## Calculated volume per atom and density for crystals that contain silver

I ran r2SCAN+rVV10 calculations in VASP for 18 crystals that contain silver and collected their volume per atom and density in the table below. Unlike the other columns, the mean atomic mass follows directly from the formula.

| crystal | structure | mean atomic mass (u) | volume per atom (Å³) | density (g/cm³) |
|---|---|---|---|---|
| AgPt3 | Cu3Au type | 173.3 | 15.51 | 18.552 |
| YAgO3 | P6_3cm | 49.0 | 13.59 | 5.983 |
| InAgSe2 | P-4m2 | 95.2 | 27.61 | 5.723 |
| Cu2Ag2TeSe | P4mm | 91.6 | 18.61 | 8.172 |
| ScAgS2 | P-42_1m | 54.2 | 19.11 | 4.713 |
| Hf2Ag | I4/mmm | 155.0 | 20.16 | 12.765 |
| Ag2PbSbI | P3m1 | 134.3 | 29.72 | 7.505 |
| AlAg | P4/mmm | 67.4 | 16.29 | 6.873 |
| AgW | CsCl type | 145.9 | 16.22 | 14.936 |
| Cu7AgO4 | P2/m | 51.4 | 13.27 | 6.431 |
| AgBiTe2 | R-3m | 143.0 | 29.13 | 8.153 |
| InAgAsCl | P3m1 | 83.3 | 27.60 | 5.010 |
| LiAgCl2 | R-3m | 46.4 | 18.73 | 4.116 |
| AgBr | rock salt | 93.9 | 23.64 | 6.596 |
| AgBiTe2 | P4/mmm | 143.0 | 29.43 | 8.068 |
| Ag2Sn | antifluorite | 111.5 | 22.21 | 8.335 |
| AgMo | CsCl type | 101.9 | 16.27 | 10.403 |
| Ag2Te | antifluorite | 114.4 | 24.54 | 7.745 |

On the whole, the mean atomic mass is higher where the density is higher. I note Cu2Ag2TeSe against Ag2PbSbI as an exception: the density is 8.172 g/cm³ vs. 7.505 g/cm³, so the density of Cu2Ag2TeSe is higher, while its mean atomic mass, 91.6 u, is lower than the 134.3 u I get for Ag2PbSbI. The larger volume per atom of Ag2PbSbI, 29.72 Å³ against 18.61 Å³ for Cu2Ag2TeSe, makes it the less dense crystal, even with its heavier atoms. Density is mean atomic mass over volume per atom, so nothing else is needed to explain this. I get the highest density for AgPt3, at 18.552 g/cm³, and the lowest density for LiAgCl2, at 4.116 g/cm³.